Calculated density, formation energy and mean nearest-neighbour distance for 9 crystals of space group P3m1 (rev-vdW-DF2, VASP). Mean atomic mass comes straight from the formula, not from the calculations.

| crystal | density (g/cm³) | formation energy (eV/atom) | mean nearest-neighbour distance (Å) | mean atomic mass (u) |
|---|---|---|---|---|
| Al3B3SbN5 | 3.15 | -0.193 | 1.78 | 25 |
| Al4B2As3N3 | 4.03 | -0.435 | 2.01 | 33 |
| BSbAs2 | 5.20 | 0.372 | 2.32 | 71 |
| Cd2SnTe2Se | 6.78 | -0.358 | 2.98 | 113 |
| Zr2W2TeSe7 | 7.30 | -0.762 | 2.64 | 103 |
| Ge3Sn2Pb4C3 | 7.74 | 0.807 | 2.52 | 110 |
| NbPt3Se7S | 8.28 | -0.498 | 2.53 | 105 |
| HfWTe4 | 8.75 | -0.293 | 2.81 | 145 |
| PtTeSe | 9.83 | -0.370 | 2.63 | 134 |

Range of mean nearest-neighbour distance: from 1.78 Å for Al3B3SbN5 up to 2.98 Å for Cd2SnTe2Se. In crystals whose mean nearest-neighbour distance is larger, the mean atomic mass is mostly higher. Zr2W2TeSe7 goes against this: its mean nearest-neighbour distance is larger than that of Ge3Sn2Pb4C3 (2.64 Å against 2.52 Å), yet its mean atomic mass of 103 u is lower than the 110 u of Ge3Sn2Pb4C3.